**A table of density of states near the Fermi level, density, formation energy and lattice parameter a for crystals of space group P3m1 that contain bismuth**

Using PBEsol in Quantum ESPRESSO 7.5, we calculated the density of states near the Fermi level, density, formation energy and lattice parameter a of 7 crystals of space group P3m1 that contain bismuth, and the results are listed below.

| crystal | DOS within 0.2 eV of the Fermi level (states/eV per atom) | density (g/cm³) | formation energy (eV/atom) | a (Å) |
|---|---|---|---|---|
| GaIn2BiP2 | 0.05 | 5.78 | −0.1043 | 4.26 |
| Ga2InBi2Sb | 0.07 | 6.71 | 0.0114 | 4.53 |
| GaInBi2 | 0.10 | 7.18 | 0.0866 | 4.60 |
| Ga3BiSbP | 0.11 | 5.93 | −0.0675 | 4.21 |
| InTlBi2 | 0.12 | 7.82 | 0.1699 | 4.79 |
| InNi3AuBi | 0.44 | 12.57 | 0.0257 | 4.43 |
| InNi3AgBi | 0.45 | 10.98 | 0.0654 | 4.41 |

The table spans formation energy values from −0.1043 eV/atom for GaIn2BiP2 up to 0.1699 eV/atom for InTlBi2. In most cases, the crystals with a higher formation energy also show a larger lattice parameter a. Exceptions exist. For InNi3AgBi, the formation energy is 0.0654 eV/atom and the lattice parameter a 4.41 Å, for Ga2InBi2Sb they are 0.0114 eV/atom and 4.53 Å, so the formation energy of InNi3AgBi is higher while its lattice parameter a is smaller. A mean formation energy of −0.0185 eV/atom applies to the 4 crystals that contain gallium, against 0.0870 eV/atom for all other entries.